The 8 crystals that contain palladium in the following table were each treated with PBE in VASP 6.6.1, and the table shows the calculated degree of spin polarisation near the Fermi level, volume per atom and net spin moment per atom.

```
crystal                degree of spin polarisation (%)  volume per atom (Å³)  net moment per atom (μB)
Ni5Pd (P-6m2)                                     82.2                11.823                       0.6
Fe4Pd (R-3m)                                      66.2                12.695                       2.2
Ni5Pd3 (I4/mmm)                                   79.2                12.708                       0.6
Fe2CoPd (R3m)                                     65.4                12.802                       1.9
Ni3Pd2 (C2/m)                                     80.2                12.803                       0.5
Co2PdRuGe4 (Pm)                                   15.7                14.581                       0.1
CoPd5SiGe2 (Pm)                                   56.9                14.826                       0.1
PdMoSi (half-Heusler)                             52.2                17.304                       0.6
```

The volume per atom ranges from 11.823 Å³ for Ni5Pd to 17.304 Å³ for PdMoSi. The volume per atom and the degree of spin polarisation near the Fermi level broadly move in opposite directions. A crystal with a larger volume per atom will usually have a lower degree of spin polarisation near the Fermi level, though not always. The trend does not hold everywhere. Compare Ni3Pd2 and Fe4Pd, with a volume per atom of 12.803 Å³ and 12.695 Å³ respectively. Although Ni3Pd2 has the larger volume per atom, its degree of spin polarisation near the Fermi level of 80.2 % is higher than the 66.2 % found for Fe4Pd. For the 3 crystals that contain nickel, the mean volume per atom comes to 12.445 Å³. For all other crystals it is 14.442 Å³.